### Minimum direct gaps of crystals that contain lead

Below are calculated values of the minimum direct gaps for 9 crystals that contain lead. The method throughout was mBJ, run in VASP. The crystal structures had been relaxed beforehand with PBE. Mean atomic masses are worked out from the formulae alone and are not part of the computed results. Calculations of this kind do not show whether all of these crystals can be made, and some exist only on paper.

<table>
<tr><th>crystal</th><th>structure</th><th>minimum direct gap (eV)</th><th>mean atomic mass (u)</th></tr>
<tr><td>Ba2Zr3PbO9</td><td>P4/mmm</td><td>4.5</td><td>60</td></tr>
<tr><td>BaTiSnPbO6</td><td>F-43m</td><td>3.2</td><td>61</td></tr>
<tr><td>Ti2SnPb3O9</td><td>Cm</td><td>2.9</td><td>65</td></tr>
<tr><td>TaPb2BiO6</td><td>R-3</td><td>2.8</td><td>90</td></tr>
<tr><td>CsPbF3</td><td>cubic perovskite</td><td>4.2</td><td>79</td></tr>
<tr><td>TaPb2BiO6</td><td>Amm2</td><td>2.8</td><td>90</td></tr>
<tr><td>Sr3PbF8</td><td>Cmmm</td><td>6.9</td><td>52</td></tr>
<tr><td>YTaPb2O6</td><td>P4/mmm</td><td>2.9</td><td>78</td></tr>
<tr><td>SrHf2PbO6</td><td>P4/mmm</td><td>4.3</td><td>75</td></tr>
</table>

Mean atomic mass and minimum direct gap broadly run against each other here: a higher mean atomic mass usually comes with a smaller minimum direct gap. It does not hold for CsPbF3 against Ti2SnPb3O9: mean atomic mass 79 u against 65 u, but minimum direct gap 4.2 eV against 2.9 eV, so the minimum direct gap of CsPbF3 is larger. Another pair that goes against the trend is SrHf2PbO6 and BaTiSnPbO6. The mean atomic mass of SrHf2PbO6 is higher (75 u vs 61 u), but its minimum direct gap of 4.3 eV is larger than the 3.2 eV of BaTiSnPbO6.